Crystals that contain calcium and their density and volume per atom

The table lists 11 crystals that contain calcium together with their density and volume per atom, as calculated with rigid-ion Morse in LAMMPS. The mean atomic mass is given by the formula of each crystal and is not an output of the calculations.

```
crystal                 density (g/cm³)  volume per atom (Å³)  mean atomic mass (u)
CaZn3O4 (C2/m)                     6.03                 10.33                 37.53
Ca4Ti2SiGeO12 (I4/mmm)             4.24                 10.74                 27.44
SrCaSn2O6 (P4/mmm)                 5.80                 13.20                 46.11
SrCaGe2O6 (P4/mmm)                 5.64                 10.87                 36.90
Ca3TiNiO6 (R-3c)                   4.02                 12.11                 29.34
SrCaTiO4 (I4mm)                    4.32                 13.14                 34.22
Ba4CaZr5O15 (Cmmm)                 5.84                 14.62                 51.42
Ba2CaTi3O9 (P-3m1)                 5.39                 12.37                 40.16
Ca3MgO4 (Pm-3m)                    3.37                 12.86                 26.07
SrCaZrTiO6 (P-42_1m)               4.74                 12.72                 36.28
SrCaZrSnO6 (F-43m)                 5.26                 13.70                 43.36
```

At the top end of the density column is CaZn3O4 (6.03 g/cm³), and at the bottom end is Ca3MgO4 (3.37 g/cm³). On the whole, the density follows the mean atomic mass upward, although some crystals may not fit the trend. SrCaSn2O6 and CaZn3O4 go against this. The mean atomic mass of SrCaSn2O6 is higher (46.11 u versus 37.53 u), but its density, 5.80 g/cm³, is lower than the 6.03 g/cm³ of CaZn3O4. In SrCaSn2O6 the atoms are heavier than in CaZn3O4, but they also take up more space, 13.20 Å³ versus 10.33 Å³ per atom. Because density is mass divided by volume, this larger volume is what makes SrCaSn2O6 the less dense one. Averaged over the 5 crystals that contain titanium, the density is 4.54 g/cm³. The other crystals average 5.32 g/cm³.